Films that contain arsenic, calculated surface energy, mean nearest-neighbour distance and minimum direct gap

For 9 films that contain arsenic, the surface energy, mean nearest-neighbour distance and minimum direct gap were calculated with PBEsol in CP2K. The values are given below.

```
crystal	crystal structure	film	surface energy (J/m²)	mean nearest-neighbour distance (Å)	minimum direct gap (eV)
YAsO4(110)	I4_1/amd	10.0 Å	0.880	1.8150	3.2
AlAs(11-20)	wurtzite	10.1 Å	0.717	2.4558	1.7
Al2GaAs2P(11-20)	P3m1	4.0 Å	0.663	2.3690	2.0
AlIn2As2P(010)	Imm2	6.2 Å	0.638	2.5345	0.9
CdGeAs2(110)	I-42d	6.3 Å	0.570	2.4878	0.5
In6SbAs5(010)	Cm	19.6 Å	0.543	2.6645	0.2
GaIn2SbAs2(100)	Imm2	8.8 Å	0.513	2.5663	0.9
In3Sb2As(100)	I-4m2	9.1 Å	0.437	2.7483	0.6
Hg2As3I(001)	C2/c	4.2 Å	0.297	2.5944	1.4
```

The minimum direct gap ranges from 0.2 eV for In6SbAs5(010) to 3.2 eV for YAsO4(110). A larger mean nearest-neighbour distance tends to go with a smaller minimum direct gap, though not in every case.

Hg2As3I(001) and CdGeAs2(110) run against this. Hg2As3I(001) has the larger mean nearest-neighbour distance (2.5944 Å against 2.4878 Å), but its minimum direct gap, 1.4 eV, is larger than the 0.5 eV of CdGeAs2(110). Split by whether they contain indium, the crystals give mean minimum direct gaps of 0.7 eV (4 crystals) and 1.8 eV (the rest).